**Computed band gaps for a set of crystals that contain phosphorus**

For 15 crystals that contain phosphorus, the band gaps were calculated with HSE06 using VASP 6.6.1. The results are given in the table below. The geometries used here were taken from earlier relaxations with PBEsol. The mean atomic mass was not calculated but followed directly from the formula of each crystal.

```
crystal             mean atomic mass (u)  band gap (eV)
SrCa2P2O8 (R-3m)                      28            7.5
AlPO4 (P-42_1m)                       20            5.5
ZnAlPS (R3m)                          39            3.0
Al2Ga3As2P3 (Imm2)                    51            2.2
AlGa2In2P5 (Imm2)                     55            2.2
Ga5As2P3 (Cm)                         59            2.1
Li4Zn4As3P (P-43m)                    45            1.6
Al4SbAs2P (Pmm2)                      51            1.3
Al2SbP (P-4m2)                        52            1.3
CaMg2BiP (P3m1)                       66            1.2
In4AsP3 (R3m)                         78            1.1
Mg5ZnBiAsP2 (Amm2)                    53            0.6
AlGa7As6P2 (R3)                       64            0.3
AlIn2P2N (P3m1)                       55            0.0
ZnPbAsP (P3m1)                        95            0.0
```

Grouping the crystals showed that the 8 that contain arsenic had an average band gap of 1.2 eV, while the remaining ones had an average of 3.0 eV. Crystals with a larger band gap generally had a lower mean atomic mass, although the trend was not strict. An exception was AlGa2In2P5, whose band gap of 2.2 eV exceeded the 1.3 eV of Al4SbAs2P, while its mean atomic mass of 55 u was higher than the 51 u of Al4SbAs2P.